**Calculated lattice parameter a, bulk modulus and density of crystals of space group P-62m that contain arsenic**

Below are 8 crystals of space group P-62m that contain arsenic with their lattice parameter a, bulk modulus and density, calculated with PBEsol using VASP.

```
crystal      a (Å)  bulk modulus (GPa)  density (g/cm³)
Ca3Ag3AsP2    6.98                  75             5.45
Al6Sb5As      6.99                  69             5.26
Ca3Ag3As2P    7.05                  72             5.72
CaAgAs        7.10                  70             5.98
Mg4AsCl5      7.48                  34             2.33
Mg4AsBr3Cl2   7.50                  32             3.05
Mg4AsBr5      7.82                  29             3.31
SrAs          8.26                  44             4.51
```

By lattice parameter a, SrAs comes out on top with 8.26 Å and Ca3Ag3AsP2 at the bottom with 6.98 Å. Where the lattice parameter a is larger, the bulk modulus is usually lower.

The tendency does not hold for SrAs and Mg4AsBr3Cl2. With 8.26 Å, SrAs has a larger lattice parameter a than Mg4AsBr3Cl2 (7.50 Å), while its bulk modulus, 44 GPa, is higher than that of Mg4AsBr3Cl2 (32 GPa). Crystals that contain calcium (3 of them) average 7.04 Å in lattice parameter a, against 7.61 Å for the remainder.